The table below lists the elastic constant C12, mean nearest-neighbour distance and elastic constant C44 of 13 elemental crystals, all calculated with SevenNet-0 in SevenNet.

```
crystal  structure  C12 (GPa)  mean nearest-neighbour distance (Å)  C44 (GPa)
Fe             hcp      163.6                                 2.41      93.35
Rh             fcc      228.9                                 2.72      91.04
As           Pm-3m       -5.0                                 2.73      22.29
Ir             fcc      289.0                                 2.74      86.84
Pd             fcc      150.1                                 2.80      72.93
Pt             fcc      236.8                                 2.81      78.79
Al        P6_3/mmc       64.9                                 2.85      21.96
Al             fcc       67.5                                 2.86      23.96
Ta             bcc      183.4                                 2.88       6.44
Sn           Pm-3m        7.6                                 3.09       8.06
Sb             bcc       47.6                                 3.28      12.77
Na             bcc        6.4                                 3.64       4.58
Ba             bcc       17.0                                 4.26      16.18
```

The mean nearest-neighbour distance ranges from 2.41 Å for Fe up to 4.26 Å for Ba. There is a general tendency in the table for a higher elastic constant C44 to go along with a smaller mean nearest-neighbour distance. Compare Pt and As: the elastic constant C44 is higher for Pt (78.79 GPa, against 22.29 GPa), while the mean nearest-neighbour distance is larger (2.81 Å, against 2.73 Å).